Computed values for crystals that contain aluminium: densities of states near the Fermi level

Calculations with LDA (VWN) in FLEUR MaX-R8.1 gave the densities of states near the Fermi level of 17 crystals that contain aluminium. The table below shows the results. The calculations used structures relaxed beforehand with r2SCAN. The mean atomic mass is not a calculated result. It follows from the chemical formula. Some of these crystals exist only on paper. Calculations of this kind do not show which of them can be made.

```
crystal    structure  DOS within 0.2 eV of the Fermi level (states/eV per atom)  mean atomic mass (u)
AlP          WC type                                                      0.304                  29.0
Ti2AlC      P6_3/mmc                                                      0.354                  33.7
ZrAlCN           R3m                                                      0.051                  36.1
AlCo       CsCl type                                                      0.412                  43.0
AlGaAsN          R3m                                                      0.133                  46.4
Al6CuPt       P4/mmm                                                      0.360                  52.6
Al2NiRu      Heusler                                                      0.406                  53.4
AlGaNi2      Heusler                                                      0.417                  53.5
V6AlSn          Pm-3                                                      1.739                  56.4
Al4Ni3Pt      P4/mmm                                                      0.406                  59.9
AlGaRu2      Heusler                                                      0.833                  74.7
Hf2Al3Pd        R-3m                                                      0.914                  90.7
Al4W5          P-3m1                                                      0.785                 114.1
Ba3Al2Pb2       Immm                                                      0.389                 125.8
Zr2TaAlW4     P4/mmm                                                      1.040                 140.7
TaNb2AlW4     P4/mmm                                                      0.869                 141.1
TaAlW4Mo2     P4/mmm                                                      0.768                 141.9
```

Crystals with a higher mean atomic mass mostly have a higher density of states near the Fermi level as well. The tendency does not hold for TaAlW4Mo2 and V6AlSn. The mean atomic mass of TaAlW4Mo2 is higher: 141.9 u against 56.4 u. But its density of states near the Fermi level is lower: 0.768 states/eV per atom against 1.739 states/eV per atom.

An additional exception involves Ba3Al2Pb2 and AlGaNi2. Ba3Al2Pb2 has a higher mean atomic mass, with 125.8 u against 53.5 u for AlGaNi2. Its density of states near the Fermi level of 0.389 states/eV per atom is nevertheless lower than the 0.417 states/eV per atom of AlGaNi2. The density of states near the Fermi level of V6AlSn is 1.739 states/eV per atom. This is the highest value in the table. The density of states near the Fermi level of ZrAlCN is the lowest, at 0.051 states/eV per atom.